Calculations with PBEsol in Quantum ESPRESSO gave the elastic constant C12, mean nearest-neighbour distance and elastic constant C13 of 8 crystals of three elements shown in the table.

```
crystal,structure,C12 (GPa),mean nearest-neighbour distance (Å),C13 (GPa)
SrCd2As2,P-3m1,35,2.798,29.5
TiNbRu6,P4/mmm,218,2.692,229.6
Cs3BrCl2,P-6m2,11,3.473,9.8
Y2InN3,I4/mmm,76,2.356,103.4
KYTe2,R-3m,16,3.166,19.0
Be4Te3Se,P-4m2,22,2.364,43.4
HfGeO3,R3m,140,1.995,84.7
ScInN2,I4_1/amd,125,2.227,139.3
```

In most cases, the larger the mean nearest-neighbour distance, the lower the elastic constant C12. One exception: mean nearest-neighbour distance is 2.692 Å for TiNbRu6 and 2.356 Å for Y2InN3, while elastic constant C12 is 218 GPa for TiNbRu6 and 76 GPa for Y2InN3, so the elastic constant C12 of TiNbRu6 is higher despite its larger mean nearest-neighbour distance. Mean nearest-neighbour distance: maximum 3.473 Å for Cs3BrCl2, minimum 1.995 Å for HfGeO3.